Computed lattice parameter a and maximum zone-centre phonon frequency without LO shift for crystals of space group P3m1

For 8 crystals of space group P3m1, the lattice parameter a and maximum zone-centre phonon frequency without LO shift were calculated with PET-OMAD-S+D3(BJ) using UPET 0.3.1, and the results are given in the following table.

| crystal | a (Å) | max. phonon at Γ, no LO shift (cm⁻¹) |
|---|---|---|
| YGa5N6 | 3.24 | 751.62 |
| W4Te3Se5 | 3.32 | 300.02 |
| AlGeP | 3.87 | 445.40 |
| Mg2ZnCdS4 | 3.93 | 384.82 |
| Mg2ZnCdSe4 | 4.12 | 320.36 |
| Al2SbAs | 4.12 | 363.82 |
| HgCdSe2 | 4.27 | 191.47 |
| Mg2ZnCdTe4 | 4.42 | 286.23 |

Of the crystals in the table, YGa5N6 had the highest maximum zone-centre phonon frequency without LO shift, at 751.62 cm⁻¹, and HgCdSe2 the lowest, at 191.47 cm⁻¹. The table showed a tendency for the maximum zone-centre phonon frequency without LO shift to be lower in crystals where the lattice parameter a was larger. This tendency did not hold for Mg2ZnCdS4 and W4Te3Se5. Although Mg2ZnCdS4 had the larger lattice parameter a (3.93 Å against 3.32 Å), its maximum zone-centre phonon frequency without LO shift of 384.82 cm⁻¹ was higher than the 300.02 cm⁻¹ of W4Te3Se5.